## Mean nearest-neighbour distance and degree of spin polarisation near the Fermi level for a set of crystals of four elements

For 8 crystals of four elements we tabulate the mean nearest-neighbour distance and degree of spin polarisation near the Fermi level. These are computed results, obtained with PBEsol using VASP 6.6.1.

```
crystal,structure,mean nearest-neighbour distance (Å),degree of spin polarisation (%)
Mg2Fe3Co3C2,P4mm,2.023,68.29
TiTaAl3Co,Amm2,2.666,16.84
BaHfTi2O6,R32,2.023,36.49
SmNiPtSi2,I4mm,2.485,79.66
LaEuNi2O6,P4/mmm,2.030,75.19
MnCoTeSe,P3m1,2.516,9.93
MnFe3NiPt,Pm,2.409,16.41
CdCu2SnO4,Imm2,1.987,16.02
```

Sorting the crystals by degree of spin polarisation near the Fermi level does not bring any clear order to the mean nearest-neighbour distance. The largest mean nearest-neighbour distance in the table belongs to TiTaAl3Co, at 2.666 Å, and the smallest to CdCu2SnO4, at 1.987 Å.